# On the electron affinity, minimum direct gap and ionisation energy of films with (11-20) faces

The 6 films with (11-20) faces in the following table are characterised by their electron affinity, minimum direct gap and ionisation energy, each value being the result of a calculation with revPBE in VASP 6.6.1. All structures had first been relaxed with PBE, and the present calculations were carried out on these relaxed structures.

```
crystal           crystal structure             film  electron affinity (eV)  minimum direct gap (eV)  ionisation energy (eV)
GaSb(11-20)                wurtzite            6.6 Å                    4.24                     1.01                     4.8
Cd2TeSe(11-20)                 P3m1            9.1 Å                    3.96                     1.55                     5.5
AlIn2As2P(11-20)               P3m1            4.2 Å                    3.46                     1.93                     5.3
CdPbTeSe(11-20)                 R3m            8.7 Å                    3.30                     1.91                     5.0
HfAlN2F(11-20)                P-6m2           11.6 Å                    3.27                     0.65                     3.9
Si3GeSn2(11-20)                P3m1  6.3 Å, H-capped                    3.23                     1.44                     4.7
```

The minimum direct gaps range from 0.65 eV for HfAlN2F(11-20) up to 1.93 eV for AlIn2As2P(11-20). A tendency can be seen between the two properties, in that a larger minimum direct gap usually comes with a higher ionisation energy. The tendency does not hold everywhere. Compared with Cd2TeSe(11-20), AlIn2As2P(11-20) has the larger minimum direct gap (1.93 eV against 1.55 eV) but an ionisation energy that is lower, 5.3 eV against 5.5 eV.